I calculated the mean nearest-neighbour distance and lattice parameter c of 7 crystals of space group Pnnm with SevenNet-l3i5, using SevenNet, and collect the results in the table below. Unlike the other columns, the mean atomic mass is not a result of the calculations but is fixed by the formula.

```
crystal  mean atomic mass (u)  mean nearest-neighbour distance (Å)   c (Å)
FeAs2                   68.56                                 2.36  2.9101
CuSe2                   73.83                                 2.43  3.8367
OsS2                    84.78                                 2.34  3.5708
MnCrSb2                 87.61                                 2.73  4.0737
FeTe2                  103.68                                 2.56  3.8969
OsSe2                  116.06                                 2.47  3.7928
NiPtSn2                122.80                                 2.66  4.1143
```

As a rule, though not without exception, a crystal with a larger lattice parameter c also has a larger mean nearest-neighbour distance here. I find a departure from this tendency in CuSe2 and OsSe2. The lattice parameter c is 3.8367 Å for CuSe2 and 3.7928 Å for OsSe2, so it is larger for CuSe2, yet the mean nearest-neighbour distance of CuSe2, 2.43 Å, is smaller than the 2.47 Å of OsSe2.